# Electron affinity and ionisation energy across sheets that contain sulfur

For 18 sheets that contain sulfur, the electron affinity and ionisation energy given below were calculated at the LDA level using GPAW 26.7.0. Prior to these calculations, all structures were relaxed using PBE+D3(BJ).

| crystal | form | electron affinity (eV) | ionisation energy (eV) |
|---|---|---|---|
| ZrHfSe2S2 | 2 layers | 5.592 | 5.95 |
| Zr3HfS8 | 2 layers | 5.641 | 6.53 |
| ZrSnS4 | single layer | 6.607 | 6.65 |
| GeSnSe2S2 | single layer | 5.887 | 6.05 |
| HfSn2S6 | 2 layers | 5.957 | 6.69 |
| BiSbS3 | parallel, S over S | 5.350 | 6.03 |
| Sb4Se3S3 | 3 layers | 5.087 | 5.30 |
| SnS2 | 5 layers | 5.414 | 6.57 |
| MoTeS | single layer | 4.189 | 5.37 |
| SbAsTe2S | single layer | 4.348 | 5.12 |
| MoS2 | 2 layers | 4.533 | 5.70 |
| Hf4Se3S5 | 2 layers | 5.508 | 6.08 |
| Ta2ZnS4 | single layer | 5.511 | 5.64 |
| Pt3Se4S2 | single layer | 4.671 | 6.11 |
| GeSnS4 | 3 layers | 5.740 | 6.49 |
| PtS2 | turned 180°, S over S | 4.998 | 6.27 |
| WS2 | 2 layers | 4.210 | 5.50 |
| ZrS2 | single layer | 5.644 | 6.53 |

Among the crystals listed, ZrSnS4 has the largest electron affinity (6.607 eV) and MoTeS the smallest (4.189 eV). The table shows a tendency for ionisation energy and electron affinity to increase together: where the ionisation energy is higher, the electron affinity is mostly larger. SnS2 and GeSnSe2S2 run against this tendency. The ionisation energy of SnS2 is higher (6.57 eV against 6.05 eV), yet its electron affinity is smaller (5.414 eV against 5.887 eV).